Set out below are the band gap and effective hole mass of 6 crystals that contain selenium. Every value was calculated with SIESTA, using vdW-DF-cx.

```
crystal	structure	band gap (eV)	hole mass (mₑ)
SrIn2Se4	Cccm	1.6	0.640
Na5InSe2S2	P2_1	1.7	0.605
MgZnSeS	R3m	2.0	0.346
Mg2ZnCdSe4	Cm	1.5	0.338
Hf3Se2S4	P3m1	0.5	0.299
Ga3InSe3S	P3m1	0.6	0.188
```

At 2.0 eV, the band gap of MgZnSeS is the largest in the table, whereas that of Hf3Se2S4, at 0.5 eV, is the smallest. Taken as a whole, the table shows the band gap increasing with the effective hole mass, albeit not in every case. The tendency does not hold for SrIn2Se4 and MgZnSeS. Although the effective hole mass of SrIn2Se4 is larger (0.640 mₑ as against 0.346 mₑ), its band gap of 1.6 eV is smaller than the 2.0 eV of MgZnSeS.